Using CP2K with PBE, we calculated the band gap and electron affinity of 6 films with (001) faces, and the results are collected in the table. All crystal structures had been relaxed with PBEsol before these calculations.

```
crystal       crystal structure             film  band gap (eV)  electron affinity (eV)
TaNO(001)                P2_1/c           10.2 Å            1.9                    5.02
Si(001)                 diamond  4.1 Å, H-capped            2.3                    3.33
LiScTe4(001)             P2_1/c           13.9 Å            0.5                    4.29
RbCl(001)             rock salt            9.8 Å            4.8                    1.15
ZnO(001)              rock salt            8.5 Å            0.8                    4.31
ZnWO4(001)                 P2/c            4.9 Å            4.0                    3.87
```

As a rule, though not always, the entries with a larger band gap show a smaller electron affinity. Consider TaNO(001) and LiScTe4(001). Although the band gap of TaNO(001) is larger (1.9 eV against 0.5 eV), its electron affinity is larger: 5.02 eV against 4.29 eV.